In this exercise we look at 13 crystals that contain magnesium. Their effective electron mass and band gap were calculated with LDA, using SIESTA, and are listed in the table. Structures were not relaxed with the method used here but earlier, with PBE.

```
crystal     structure  electron mass (mₑ)  band gap (eV)
MgZn5O6          P3m1               0.183          1.059
MgZnGa4O8       F-43m               0.243          2.586
Mg5SeS4           R3m               0.232          2.615
BaSrMg4Bi4      P-3m1               0.029          0.356
MgHfO3             Cm               1.561          3.489
MgZnGe2O6      Pmc2_1               0.270          2.093
Mg4Te2SeS        Imm2               0.243          0.834
MgZn4O5            Cm               0.188          1.187
MgZn4CdO6          Cm               0.157          0.806
MgZnSi2O6      Pmc2_1               0.359          4.446
Mg8Te3Se4S       P3m1               0.195          1.399
MgZnCd2O4        P3m1               0.096          0.335
MgCdSn2O4        Imm2               2.039          1.188
```

A larger effective electron mass mostly goes with a larger band gap in this table. Against this tendency, MgCdSn2O4 has a larger effective electron mass than Mg5SeS4 (2.039 mₑ against 0.232 mₑ) and still a smaller band gap (1.188 eV against 2.615 eV). MgZnSi2O6 has the largest band gap in the table, 4.446 eV, and MgZnCd2O4 the smallest, 0.335 eV.